**Crystals of space group R-3 and their mean nearest-neighbour distance and Grüneisen parameter**

For 6 crystals of space group R-3, the mean nearest-neighbour distance and Grüneisen parameter given below were obtained from PBEsol calculations carried out in VASP 6.6.1.

| crystal | mean nearest-neighbour distance (Å) | Grüneisen parameter at 300 K |
|---|---|---|
| MgGeSe3 | 2.566 | 1.33 |
| Pd3PtAs8 | 2.455 | 1.58 |
| PdPt3As8 | 2.451 | 1.52 |
| MgGeS3 | 2.410 | 1.27 |
| CdPtF6 | 1.984 | 0.54 |
| MgGeO3 | 1.902 | 1.30 |

- A larger mean nearest-neighbour distance is, for most entries, accompanied by a larger Grüneisen parameter.
- Compared with Pd3PtAs8, MgGeSe3 combines a larger mean nearest-neighbour distance (2.566 Å versus 2.455 Å) with a smaller Grüneisen parameter (1.33 versus 1.58), contrary to the tendency stated above.
- Pd3PtAs8 and CdPtF6 mark the two ends of the Grüneisen parameter range, at 1.58 and 0.54 respectively.